The maximum shift of a host atom and defect formation energy of 9 point defects in crystals that contain phosphorus were calculated with PET-MAD-S 1.6 in UPET and are gathered in the table that follows.

\begin{tabular}{lrrrr}
\hline
crystal & crystal structure & defect & max. shift of a host atom (Å) & defect formation energy (eV) \\
\hline
AlB2As2P & P3m1 & B-on-P antisite (site 1 of 2), cell of 48 atoms & 0.19 & 3.35 \\
Au2PbP2 & Cmcm & Au-on-Pb antisite, cell of 30 atoms & 0.16 & 0.38 \\
Ga5PN4 & R3m & Ga interstitial, cell of 31 atoms & 1.49 & 4.51 \\
GeP3 & R-3m & Ge-on-P antisite, cell of 32 atoms & 0.08 & 0.42 \\
In6SbAs4P & Pm & In-on-As antisite (site 1 of 4), cell of 24 atoms & 0.17 & 2.23 \\
Cd2AsP3 & C2 & H interstitial, cell of 25 atoms & 0.63 & 0.80 \\
Ga2AsP & R3m & Ga-on-As antisite, cell of 28 atoms & 0.03 & 2.19 \\
InP & I-4m2 & P interstitial, −1.5\% biaxial strain in the (001) plane, cell of 33 atoms & 1.00 & 2.91 \\
Li3PSe2S2 & Fmm2 & Se-on-S antisite, cell of 32 atoms & 0.12 & 0.41 \\
\hline
\end{tabular}

At 1.49 Å, the maximum shift of a host atom of the Ga interstitial in Ga5PN4 is the largest listed, whereas that of the Ga-on-As antisite in Ga2AsP, at 0.03 Å, is the smallest. On the whole, the defect formation energy follows the maximum shift of a host atom. Where the maximum shift of a host atom is larger, the defect formation energy is usually higher too. Compare the Au-on-Pb antisite in Au2PbP2 with the Ga-on-As antisite in Ga2AsP. The former has the larger maximum shift of a host atom, 0.16 Å against 0.03 Å, but its defect formation energy is lower, 0.38 eV against 2.19 eV. All defects are treated as neutral, with energies given for atoms exchanged with the pure elements.